The table below gives the band gap, energy above the bulk and mean nearest-neighbour distance of 6 single layers, all calculated with r2SCAN+D3(BJ) in the unnamed code.

| crystal | band gap (eV) | energy above the bulk (J/m²) | mean nearest-neighbour distance (Å) |
|---|---|---|---|
| ZrSnTe4 | 0.000 | 0.31 | 2.92 |
| W2N3 | 0.000 | 0.62 | 2.05 |
| NbF4 | 0.000 | 0.41 | 1.93 |
| ZrSn3Se8 | 0.384 | 0.30 | 2.70 |
| Sn4TeS7 | 1.142 | 0.28 | 2.60 |
| As | 1.958 | 0.35 | 2.47 |

There is a general tendency for the mean nearest-neighbour distance to be smaller where the energy above the bulk is higher. Take ZrSnTe4 and Sn4TeS7, which do not fit: the energy above the bulk of ZrSnTe4 is higher (0.31 J/m², against 0.28 J/m² for Sn4TeS7), whilst its mean nearest-neighbour distance is larger (2.92 Å, against 2.60 Å). Of all the crystals here, W2N3 has the highest energy above the bulk (0.62 J/m²) and Sn4TeS7 the lowest (0.28 J/m²).